All values in the table were calculated with r2SCAN using the unnamed plane-wave code. They cover the volume per atom, c/a ratio and density of 6 crystals with the rutile structure that contain oxygen.

```
crystal  volume per atom (Å³)    c/a  density (g/cm³)
VO2                       9.7  0.623              4.7
SiO2                      7.8  0.638              4.3
TiO2                     10.4  0.643              4.2
SnO2                     12.1  0.672              6.9
RuO2                     10.4  0.694              7.1
IrO2                     10.6  0.704             11.7
```

Where the density is higher, the c/a ratio is usually larger too. The trend does not hold for VO2 compared with TiO2. With a density of 4.7 g/cm³ against 4.2 g/cm³, VO2 still has the smaller c/a ratio, 0.623 against 0.643.